The table lists the formation energy and band gap of 10 crystals that contain oxygen, calculated with PBE in CP2K. Mean atomic mass is included as a quantity fixed by the formula, independent of the calculations. These results do not indicate whether each crystal can actually be prepared. Some of the crystals exist only in calculations.

```
crystal               formation energy (eV/atom)  band gap (eV)  mean atomic mass (u)
Hf3GeO8 (P4/mmm)                         -2.8342          0.000                  61.3
Mg4ZnCdO6 (P-3m1)                        -2.0940          1.896                  30.9
NbW2O8 (Amm2)                            -2.2915          0.000                  53.5
KNaBi2O6 (R3)                            -1.1065          1.148                  57.6
Na5Li3O4 (P-43m)                         -1.3012          2.450                  16.6
NbCuWO6 (R3)                             -2.0099          0.715                  48.5
WSi3O8 (Pmm2)                            -2.2200          0.000                  33.0
Mg3WPb3Sb2O14 (P321)                     -1.6186          2.543                  58.5
BaSrTa2N2O4 (I-42m)                      -2.4090          0.479                  67.9
Ca2VInO6 (P2_1/c)                        -2.3329          0.000                  34.2
```

Crystals with a larger band gap tend to have a higher formation energy as well. BaSrTa2N2O4 and WSi3O8 run against this tendency. The band gap of BaSrTa2N2O4 is larger (0.479 eV against 0.000 eV), yet its formation energy is lower (-2.4090 eV/atom against -2.2200 eV/atom). A further exception concerns Mg3WPb3Sb2O14 and KNaBi2O6. Mg3WPb3Sb2O14 has the larger band gap (2.543 eV against 1.148 eV), yet its formation energy (-1.6186 eV/atom) is lower than that of KNaBi2O6 (-1.1065 eV/atom).